Mean nearest-neighbour distance, lattice parameter c and maximum zone-centre phonon frequency without LO shift of crystals of the WC type

I ran PET-OMat-S calculations in UPET on 11 crystals of the WC type to get their mean nearest-neighbour distance, lattice parameter c and maximum zone-centre phonon frequency without LO shift. The table gives the results.

| crystal | mean nearest-neighbour distance (Å) | c (Å) | max. phonon at Γ, no LO shift (cm⁻¹) |
|---|---|---|---|
| VC | 2.10 | 2.655 | 515.98 |
| TaC | 2.28 | 2.877 | 492.95 |
| NbC | 2.28 | 2.894 | 448.17 |
| WSi | 2.53 | 3.587 | 400.11 |
| AlRu | 2.56 | 3.886 | 378.98 |
| NbAl | 2.87 | 4.612 | 367.12 |
| AlNi | 2.48 | 3.804 | 362.25 |
| CuRh | 2.65 | 4.329 | 246.54 |
| CuIr | 2.67 | 4.359 | 232.83 |
| TaCu | 2.80 | 4.570 | 214.42 |
| ErSc | 3.34 | 5.366 | 170.01 |

The maximum zone-centre phonon frequency without LO shift ranges from 170.01 cm⁻¹ for ErSc to 515.98 cm⁻¹ for VC. I see the maximum zone-centre phonon frequency without LO shift and the lattice parameter c moving in opposite directions in most cases: a crystal with a higher maximum zone-centre phonon frequency without LO shift usually has a smaller lattice parameter c. Compare NbAl with CuRh: the first has the higher maximum zone-centre phonon frequency without LO shift (367.12 cm⁻¹ against 246.54 cm⁻¹) and still the larger lattice parameter c (4.612 Å against 4.329 Å). The series VC 515.98 cm⁻¹, NbC 448.17 cm⁻¹, TaC 492.95 cm⁻¹ shows no consistent direction in the maximum zone-centre phonon frequency without LO shift.